**Table of band gap, mean nearest-neighbour distance, surface energy and electron affinity for films that contain magnesium**

Below are band gap, mean nearest-neighbour distance, surface energy and electron affinity of 13 films that contain magnesium. All values were calculated with r2SCAN in the unnamed plane-wave code.

| crystal | crystal structure | film | band gap (eV) | mean nearest-neighbour distance (Å) | surface energy (J/m²) | electron affinity (eV) |
|---|---|---|---|---|---|---|
| Mg2Zn3TeSe4(11-20) | R3m | 4.1 Å | 2.99 | 2.44 | 0.297 | 3.080 |
| MgZnTe2(110) | I-42d | 15.5 Å | 2.60 | 2.66 | 0.347 | 3.152 |
| MgCdSeS(11-20) | P3m1 | 8.3 Å | 2.82 | 2.46 | 0.458 | 3.710 |
| Mg2CdSeS2(010) | Cmc2_1 | 7.1 Å | 3.05 | 2.42 | 0.511 | 3.422 |
| MgHfIn2O6(11-20) | P-3m1 | 3.5 Å | 2.57 | 2.03 | 0.672 | 3.810 |
| MgS2(11-20) | R-3m | 21.9 Å | 1.39 | 2.24 | 0.676 | 3.932 |
| MgBe2As2(11-20) | P-3m1 | 15.1 Å | 1.06 | 2.35 | 0.768 | 3.559 |
| SrMg2As2(11-20) | P-3m1 | 17.6 Å | 1.80 | 2.75 | 0.875 | 2.625 |
| Mg4ZnO5(010) | Immm | 6.3 Å | 3.28 | 2.09 | 1.041 | 1.781 |
| MgSc2GeO6(010) | P2_1/c | 10.6 Å | 3.62 | 1.92 | 1.604 | 3.037 |
| MgZn2N2(11-20) | P-3m1 | 8.3 Å | 0.39 | 2.04 | 1.846 | 4.430 |
| MgO(110) | rock salt | 16.4 Å | 2.75 | 2.06 | 2.484 | 2.079 |
| MgGa2SiN4(100) | I-42m | 9.1 Å | 0.37 | 1.82 | 3.505 | 5.701 |

The band gap of MgSc2GeO6(010), 3.62 eV, is the largest in the table. That of MgGa2SiN4(100), 0.37 eV, is the smallest. Electron affinity tends to be smaller where band gap is larger. MgCdSeS(11-20) and SrMg2As2(11-20) go against this: MgCdSeS(11-20) has the larger band gap (2.82 eV against 1.80 eV) but the larger electron affinity (3.710 eV against 2.625 eV). The 4 crystals that contain oxygen have a mean band gap of 3.05 eV, the rest 1.83 eV.